## Computed density, density of states near the Fermi level, formation energy and volume per atom for a set of crystals of space group P6_3/mmc

The following table reports the density, density of states near the Fermi level, formation energy and volume per atom of 14 crystals of space group P6_3/mmc. All values were computed at the PBE level with CP2K 2026.2.

| crystal | density (g/cm³) | DOS within 0.2 eV of the Fermi level (states/eV per atom) | formation energy (eV/atom) | volume per atom (Å³) |
|---|---|---|---|---|
| La2Pb | 7.887 | 1.7 | -0.47 | 34.04 |
| Co2Si | 7.582 | 0.9 | -0.29 | 10.65 |
| CoSi | 4.847 | 0.9 | 0.17 | 14.91 |
| Nb3C2 | 7.394 | 0.7 | -0.39 | 13.60 |
| Ni2Ge | 8.671 | 0.6 | -0.23 | 12.13 |
| Pd2Ge | 10.171 | 0.6 | -0.33 | 15.54 |
| Ni2Si | 7.264 | 0.6 | -0.48 | 11.08 |
| Ir2Si | 16.464 | 0.5 | -0.25 | 13.87 |
| LiPt2Sn | 11.669 | 0.4 | -0.40 | 18.35 |
| Pt2Si3 | 9.681 | 0.3 | -0.49 | 16.27 |
| Al3Ir | 7.301 | 0.2 | -0.65 | 15.53 |
| ReB2 | 12.632 | 0.2 | -0.45 | 9.11 |
| HfC | 10.865 | 0.1 | -0.81 | 14.56 |
| YP | 3.558 | 0.0 | -1.47 | 27.98 |

For most of the crystals, a higher formation energy goes together with a higher density of states near the Fermi level. One departure from the trend involves Ir2Si and La2Pb: Ir2Si has the higher formation energy of the two (-0.25 eV/atom versus -0.47 eV/atom) but the lower density of states near the Fermi level (0.5 states/eV per atom versus 1.7 states/eV per atom).